Calculated band gap and density for crystals that contain gallium

I used the unnamed code with r2SCAN to calculate the band gap and density of the 12 crystals that contain gallium in this table. These are calculated results only. They do not show whether all the crystals can be made, and some have never existed except on paper.

```
crystal         structure  band gap (eV)  density (g/cm³)
ThGa2            I4_1/amd            0.0             9.27
Th3Al2GaRh3          Amm2            0.0            10.19
Ga4AsN3              P3m1            0.0             5.96
Ga2In2Sb3N            R3m            0.0             5.64
NaLiGa8              C2/m            0.0             5.11
Ga2SnPbAs2P2           Cm            0.0             6.41
GaInCu2Te4            I-4            0.6             5.92
BaCaGaRuO6          F-43m            0.8             6.11
Sc5GaN6             P-6m2            1.4             4.03
MgGa2Te4              I-4            1.8             4.90
Sc3Al3Ga2B4N12         P3            2.2             3.99
ZnAlGaO4              R3m            2.5             5.22
```

Th3Al2GaRh3 has the highest density in the table, 10.19 g/cm³, and Sc3Al3Ga2B4N12 has the lowest density, 3.99 g/cm³. As a rule in this table, a larger band gap goes together with a lower density. I note BaCaGaRuO6 against NaLiGa8 as an exception: the band gap is 0.8 eV vs. 0.0 eV, so the band gap of BaCaGaRuO6 is larger, while its density, 6.11 g/cm³, is higher than the 5.11 g/cm³ I get for NaLiGa8. Mean density: 4.91 g/cm³ for the 4 crystals that contain nitrogen, 6.64 g/cm³ for the others.